# Table of band gap and mean nearest-neighbour distance for crystals of space group I-4m2

Listed below are the calculated band gap and mean nearest-neighbour distance of 11 crystals of space group I-4m2. The calculations were done with vdW-DF-cx in SIESTA. No calculation is needed for the mean atomic mass, which follows from the formula.

```
crystal   band gap (eV)  mean atomic mass (u)  mean nearest-neighbour distance (Å)
AlGa2N3            2.40                 34.74                               1.9326
Mg2Cd3O5           0.47                 46.58                               2.0995
Lu2H2C             0.53                 72.79                               2.1183
Si3Ge2C            0.00                 40.25                               2.2101
Y2AsPS8            0.00                 45.02                               2.2657
Y2AsPSe8           0.00                 76.29                               2.4584
Ge5Sn              0.00                 80.31                               2.5389
Cd2HgS3            0.61                 86.93                               2.5516
MgCd4Se5           0.96                 86.88                               2.6360
GeBiSbS4           0.00                 75.94                               2.7369
CdHg4Te5           0.00                155.28                               2.8366
```

In most cases, a higher mean atomic mass goes together with a larger mean nearest-neighbour distance. Mg2Cd3O5 is an exception to this trend: its mean atomic mass is higher than that of Si3Ge2C (46.58 u against 40.25 u), yet its mean nearest-neighbour distance is smaller (2.0995 Å against 2.2101 Å).